We computed effective hole mass, formation energy and effective electron mass with PBE in Quantum ESPRESSO 7.5 for 16 crystals that contain beryllium, and the table gives the results.

```
crystal,structure,hole mass (mₑ),formation energy (eV/atom),electron mass (mₑ)
BeCdSi2P4,I-4,0.31,-0.2636,0.35
Be2Cd2Te3Se,R3m,0.31,-0.3971,0.13
Mg2BeCd2Te5,R3m,0.32,-0.5446,0.13
CaBe2CS,P3m1,0.50,-0.5469,0.61
BeCd2HgS4,Pm,0.33,-0.5639,0.15
BeCdSeS,P3m1,0.37,-0.5787,0.16
Be3Cd3Se5S,P3m1,0.41,-0.6049,0.15
BeCd2SeS2,P3m1,0.35,-0.6517,0.16
Be3HgS4,Cm,0.65,-0.7117,0.27
ZnBeCdS3,P3m1,0.51,-0.7392,0.20
BeS,zinc blende,0.47,-1.0769,0.37
Sc3BePS4,P-43m,1.12,-1.4075,1.25
Zn5BeO6,P31m,0.69,-1.6090,0.22
LaBeSbO,P4/nmm,0.28,-1.6650,0.36
MgBeO2,Cm,1.18,-2.5372,0.42
BeAl2O4,Pnma,1.15,-2.9279,0.42
```

Of all entries, BeCdSi2P4 has the highest formation energy, at -0.2636 eV/atom, and BeAl2O4 the lowest, at -2.9279 eV/atom. If you compare crystals two at a time, the one with the larger effective hole mass mostly has the lower formation energy. The tendency does not hold for CaBe2CS and LaBeSbO. The effective hole mass is 0.50 mₑ for CaBe2CS and 0.28 mₑ for LaBeSbO, while the formation energy is -0.5469 eV/atom and -1.6650 eV/atom respectively, so the formation energy of CaBe2CS is higher.